Values of elastic constant C13, volume per atom and longitudinal speed of sound for 7 crystals of space group I4/mmm that contain oxygen. They were calculated in UPET 0.3.1 with PET-OMat-S.

| crystal | C13 (GPa) | volume per atom (Å³) | longitudinal speed of sound (km/s) |
|---|---|---|---|
| CrCd2O4 | 111 | 12.092 | 5.6 |
| La2FeO4 | 74 | 13.928 | 5.2 |
| Ba2Cu3As2O2 | 46 | 18.737 | 4.2 |
| Ca4P2O | 31 | 21.954 | 6.9 |
| Ca4As2O | 29 | 23.058 | 5.8 |
| Ba2Ca3As2O2 | 18 | 25.363 | 4.3 |
| Ca4Bi2O | 25 | 27.027 | 4.0 |

The volume per atom mostly runs against the elastic constant C13. A higher elastic constant C13 tends to mean a smaller volume per atom. An example that breaks the trend is Ca4Bi2O, whose elastic constant C13 of 25 GPa is higher than the 18 GPa of Ba2Ca3As2O2, but whose volume per atom of 27.027 Å³ is larger than the 25.363 Å³ of Ba2Ca3As2O2. The 4 crystals that contain calcium have a mean elastic constant C13 of 26 GPa. The others have a mean elastic constant C13 of 77 GPa.